Crystals that contain scandium: calculated Fermi velocity and density of states near the Fermi level

Using VASP 6.6.1 with PBEsol, we computed the Fermi velocity and density of states near the Fermi level of 11 crystals that contain scandium, and the table reports the results.

```
crystal   structure  mean Fermi velocity (×10⁵ m/s)  DOS within 0.2 eV of the Fermi level (states/eV per atom)
ScAlCdAu      F-43m                            7.11                                                       0.34
ScTiN2         R-3m                            5.94                                                       0.32
ScInP2       P4/mmm                            5.48                                                       0.34
ScAs      NiAs type                            4.99                                                       0.19
ScCu3        I4/mmm                            4.98                                                       0.46
ScNi2Sb     Heusler                            3.72                                                       0.48
Sc2ZnAl     Heusler                            3.36                                                       0.61
ScCd      CsCl type                            3.35                                                       1.05
Mg2ScTa        Pmm2                            2.89                                                       0.97
Li2Sc        I4/mmm                            2.62                                                       0.94
ScZrVMn        Pmmm                            2.36                                                       1.41
```

The highest density of states near the Fermi level in the table belongs to ScZrVMn (1.41 states/eV per atom), and the lowest to ScAs (0.19 states/eV per atom). The density of states near the Fermi level and the Fermi velocity broadly move in opposite directions: a higher density of states near the Fermi level usually goes with a lower Fermi velocity. Compared with ScAs, ScAlCdAu has a higher density of states near the Fermi level (0.34 states/eV per atom versus 0.19 states/eV per atom) but a Fermi velocity that is higher (7.11 ×10⁵ m/s versus 4.99 ×10⁵ m/s), contrary to the general tendency.